Crystals of space group R3m: minimum direct gaps

PBE calculations in SIESTA supplied the minimum direct gaps of the 11 crystals of space group R3m in the following table. Before these calculations, all structures were relaxed with r2SCAN. The column of mean atomic mass derives from the formula alone, not from the calculations.

| crystal | minimum direct gap (eV) | mean atomic mass (u) |
|---|---|---|
| ScZn3InO6 | 1.5 | 41.1 |
| CsGeCl3 | 2.0 | 62.4 |
| ZrGeC2 | 1.2 | 47.0 |
| ZrSiC2 | 1.0 | 35.8 |
| Al2O3 | 4.3 | 20.4 |
| Zn5Te4Se | 0.9 | 91.6 |
| KNO3 | 2.9 | 20.2 |
| Sc2O3 | 3.6 | 27.6 |
| AlInP2 | 1.6 | 50.9 |
| Zn3AlInO6 | 1.6 | 39.4 |
| ZnCdSeS | 0.7 | 72.2 |

No crystal in the table exceeds Al2O3 in minimum direct gap (4.3 eV), and none falls below ZnCdSeS (0.7 eV). The mean atomic mass and the minimum direct gap broadly run against each other: crystals whose mean atomic mass is higher mostly have a smaller minimum direct gap. A departure from this is found for CsGeCl3 and ZrSiC2. Although the mean atomic mass of CsGeCl3 is higher (62.4 u versus 35.8 u), its minimum direct gap is larger (2.0 eV versus 1.0 eV). A mean minimum direct gap of 2.8 eV is found for the 5 crystals that contain oxygen, and of 1.2 eV for the rest.